Crystals that contain manganese and their band gap and maximum atomic spin moment

The table below lists the band gap and maximum atomic spin moment of 8 crystals that contain manganese, all calculated at the HSE06 level with VASP. The crystal structures had previously been relaxed with PBE.

| crystal | band gap (eV) | max. spin moment of an atom (μB) |
|---|---|---|
| MnTe (rock salt) | 0.00 | 4.53 |
| Mn2PI (Cm) | 1.88 | 4.27 |
| Ba3Mn4PbO12 (P-3m1) | 1.95 | 3.03 |
| MgMnS2 (Cm) | 2.32 | 4.49 |
| CsMnI3 (P6_3/mmc) | 3.99 | 4.53 |
| MnFeS2O8 (C2/m) | 4.22 | 4.62 |
| LiMnPO4 (I-4) | 4.93 | 4.57 |
| MnH4Cl2O2 (C2/m) | 5.00 | 4.60 |

On the whole, crystals with a larger band gap also have a larger maximum atomic spin moment, though the tendency is not without exceptions. Compare Ba3Mn4PbO12 with MnTe. With 1.95 eV against 0.00 eV, Ba3Mn4PbO12 has a larger band gap, yet its maximum atomic spin moment of 3.03 μB is smaller than the 4.53 μB of MnTe. For the other crystals the mean band gap is 2.05 eV, while for the 4 that contain oxygen it is 4.02 eV. The band gap is largest for MnH4Cl2O2, with 5.00 eV, and smallest for MnTe, with 0.00 eV.